Calculations with PBEsol in Quantum ESPRESSO gave the distance to the site's neighbours and change in volume per atom of 11 point defects in crystals that contain molybdenum, which are collected in the table.

```
crystal  crystal structure                                            defect  mean distance to neighbours (Å)  change in volume (%)
CoMoSi        half-Heusler                        Pb-doped, cell of 24 atoms                             2.54                 2.874
TaMoCN                P3m1                                          11.1% Sb                             2.45                 1.792
TaW3Mo2                 Cm                                            25% Zr                             2.77                 0.628
TaWMo                 I4mm                                            20% Nb                             2.95                 0.577
MoN                 P6_3mc                                           12.5% O                             2.21                 0.352
W4Mo3N7              P-6m2                                          11.1% Nb                             2.20                 0.323
HfMoN2               P-6m2                                            25% Zr                             2.27                 0.312
GaMo2C            P6_3/mmc  25% B, −0.75% biaxial strain in the (0001) plane                             2.14                 0.173
W2Mo                I4/mmm                        Fe-doped, cell of 27 atoms                             2.70                −1.111
MnMoO4                P2/c                         V-doped, cell of 24 atoms                             1.92                −4.027
MoC                WC type                                            25% Mn                             2.12                −5.480
```

Of all entries, TaWMo with 20% Nb has the largest distance to the site's neighbours (2.95 Å) and V-doped MnMoO4 the smallest (1.92 Å). As a tendency, the crystals whose change in volume per atom is larger also show a larger distance to the site's neighbours.

Compared with Fe-doped W2Mo, MoN with 12.5% O has a larger change in volume per atom, 0.352 % against −1.111 %. Its distance to the site's neighbours, however, is smaller: 2.21 Å against 2.70 Å. A mean distance to the site's neighbours of 2.72 Å is found for the 3 crystals that contain tantalum, and one of 2.26 Å for the others.